# Results for crystals of three elements: formation energy and transverse speed of sound

The table below holds the formation energy and transverse speed of sound of 8 crystals of three elements. All values were calculated with PBEsol in GPAW.

\begin{tabular}{lrr}
\hline
crystal & formation energy (eV/atom) & transverse speed of sound (km/s) \\
\hline
Ge3Se2S (Immm) & -0.260 & 3.05 \\
CsMgF3 (cubic perovskite) & -3.201 & 2.92 \\
NaSnN (P6\_3mc) & -0.165 & 2.63 \\
GaInS3 (R32) & -0.581 & 2.48 \\
LuBSe3 (R-3c) & -0.804 & 2.03 \\
ZnCd2Se3 (P3m1) & -0.578 & 1.81 \\
CdHgS2 (P-4m2) & -0.430 & 1.64 \\
Cs2IBr (P4/mmm) & -1.800 & 1.15 \\
\hline
\end{tabular}

In the table, the highest formation energy belongs to NaSnN (-0.165 eV/atom) and the lowest formation energy to CsMgF3 (-3.201 eV/atom). No evident pattern links the transverse speed of sound to the formation energy among these crystals. The mean formation energy is -0.424 eV/atom for the 3 crystals that contain sulfur and -1.310 eV/atom for all others.